We ran PBE calculations in SIESTA on 10 crystals of space group R-3c, and what you see in the table are the resulting band gaps. The structures weren't relaxed again. They had been relaxed with r2SCAN before. The mean atomic mass column is just worked out from the formula of each crystal.

| crystal | band gap (eV) | mean atomic mass (u) |
|---|---|---|
| Al2O3 | 6.292 | 20 |
| CaCO3 | 5.110 | 20 |
| LaYO3 | 4.300 | 55 |
| Sc2O3 | 4.171 | 28 |
| LaAlO3 | 3.863 | 43 |
| LaGaO3 | 3.583 | 51 |
| ScInO3 | 2.054 | 42 |
| LuInO3 | 1.501 | 68 |
| GaInO3 | 1.496 | 47 |
| Zr3N2 | 0.000 | 60 |

A crystal with a higher mean atomic mass here usually has a smaller band gap, though it isn't a strict rule. If you compare LaYO3 with ScInO3, it goes against the trend. LaYO3 has the higher mean atomic mass (55 u against 42 u), and still its band gap (4.300 eV) is larger than that of ScInO3 (2.054 eV). The 3 crystals that contain indium have a mean band gap of 1.684 eV, and the rest have one of 3.903 eV. It helps to remember that PBE usually gives band gaps smaller than those measured.